### Band gaps of crystals that contain cadmium

For 10 crystals that contain cadmium, the table gives band gaps as calculated with r2SCAN in GPAW. The structures were relaxed beforehand with PBEsol. The formula alone fixes the mean atomic mass, so it is not a result of the calculations.

| crystal | mean atomic mass (u) | band gap (eV) |
|---|---|---|
| Cd4CuRh (I422) | 102.68 | 0.00 |
| TiCd (P4/nmm) | 80.14 | 0.00 |
| Cd4AgRh (I4/mmm) | 110.07 | 0.00 |
| ScCdSn (P-62m) | 92.03 | 0.00 |
| CdHg2SnSe4 (Pmmm) | 118.52 | 0.00 |
| K4CdBi2 (R-3m) | 98.11 | 0.78 |
| Mg3CdSe2S2 (Cmm2) | 50.92 | 2.79 |
| CdAs2O6 (P-31m) | 39.81 | 2.81 |
| ZrCdO3 (R32) | 50.33 | 3.05 |
| ZnCdF4 (Cmmm) | 42.30 | 3.61 |

Crystals with a higher mean atomic mass mostly have a smaller band gap. K4CdBi2 and TiCd run against this: K4CdBi2 has the higher mean atomic mass (98.11 u against 80.14 u), yet its band gap is larger (0.78 eV against 0.00 eV).